Take 6 crystals of space group P4/mmm. Their basal-plane phonon-limited resistivity at 300 K, electron mean free path at 300 K and lattice parameter a were worked out with r2SCAN in the unnamed code, and that is what the table shows.

```
crystal	basal-plane phonon-limited resistivity at 300 K (μΩ cm)	electron mean free path at 300 K (nm)	a (Å)
Al3RhIr2	5	75	2.9877
Al3Ni2Rh	8	18	2.9043
Al3RhRu2	8	11	2.9764
TaPt	10	10	2.8030
TaAu	11	7	2.8851
AuRh	13	5	2.8022
```

On the whole, the longer the electron mean free path at 300 K, the lower the basal-plane phonon-limited resistivity at 300 K, as a rule rather than without fail. Of all the crystals here, the basal-plane phonon-limited resistivity at 300 K is highest for AuRh (13 μΩ cm) and lowest for Al3RhIr2 (5 μΩ cm).